# Films that contain lithium: mean nearest-neighbour distance, surface energy and minimum direct gap

For 15 films that contain lithium, we calculated the mean nearest-neighbour distance, surface energy and minimum direct gap with r2SCAN, using the unnamed plane-wave code. The results are collected in the table that follows.

```
crystal	crystal structure	film	mean nearest-neighbour distance (Å)	surface energy (J/m²)	minimum direct gap (eV)
Li2SnN2(11-20)	P-3m1	4.9 Å	2.068	1.673	0.77
LiLaTiO4(100)	P4/nmm	3.8 Å	1.977	0.834	4.02
CaLi2SiO4(100)	I-42m	5.0 Å	1.770	1.100	4.02
LiCuS(101)	P4_2/mmc	6.4 Å	2.324	0.316	1.23
Li2ClF(110)	P4/mmm	21.2 Å	2.110	-0.282	7.17
LiInO2(100)	I4_1/amd	8.7 Å	2.132	0.896	2.58
Li2SiO3(110)	Cmc2_1	4.6 Å	1.667	1.680	4.88
LiCl(110)	rock salt	3.6 Å	2.295	0.296	6.03
LiNbO3(001)	C2/c	4.9 Å	1.853	1.696	3.54
Li2NbBiO6(11-20)	R-3	10.4 Å	1.942	1.088	1.50
LiF(110)	rock salt	15.6 Å	1.950	0.935	6.96
LiGe2N3(110)	Cmc2_1	9.6 Å	1.832	1.524	2.96
LiCuBrCl(11-20)	P3m1	5.8 Å	2.319	0.108	2.89
LiTaO3(11-20)	R3c	7.7 Å	1.897	1.540	3.61
Li2TaSbO6(11-20)	R-3	5.2 Å	1.901	1.176	3.35
```

As a rule of thumb, the mean nearest-neighbour distance runs against the surface energy here. A crystal whose surface energy is higher mostly has a mean nearest-neighbour distance that is smaller. The tendency does not hold everywhere. Compared with CaLi2SiO4(100), Li2SnN2(11-20) has a higher surface energy (1.673 J/m² against 1.100 J/m²) but a larger mean nearest-neighbour distance (2.068 Å against 1.770 Å). No crystal here exceeds LiCuS(101) in mean nearest-neighbour distance, which reaches 2.324 Å, and none falls below Li2SiO3(110), at 1.667 Å.